Here we look at 12 crystals of space group P6_3mc. Their Poisson's ratio, bulk modulus, lattice parameter a and Debye temperature were calculated with SevenNet-0, using SevenNet, and are given in the table.

```
crystal  Poisson's ratio  bulk modulus (GPa)   a (Å)  elastic Debye temperature (K)
MgAuSn            0.4302                55.2  4.5263                            118
ZrHfMn4           0.4371               169.7  4.9194                            214
CaInAsO           0.2786                42.8  4.0585                            260
CaHgSO            0.3192                68.2  3.9028                            267
CaGaAsO           0.2745                47.4  3.9382                            299
ScNbInC           0.3537               121.4  3.2613                            321
CaAlAsO           0.2661                54.6  3.8901                            368
NbMnFe4           0.3298               143.2  4.7250                            372
WSiC2             0.3914               230.8  3.1071                            376
HfSiC2            0.3408               192.7  3.3684                            432
ZrSi2C3           0.3458               195.4  3.2383                            585
SiC               0.2530               207.1  3.0949                            938
```

Crystals with a higher bulk modulus mostly also have a higher Debye temperature. One case that goes against this is ZrHfMn4 compared with CaAlAsO. With a bulk modulus of 169.7 GPa against 54.6 GPa, ZrHfMn4 has the higher bulk modulus, but its Debye temperature of 214 K is lower than the 368 K of CaAlAsO. We can follow a single element down its group in CaAlAsO 54.6 GPa, CaGaAsO 47.4 GPa, CaInAsO 42.8 GPa. The bulk modulus decreases at each step.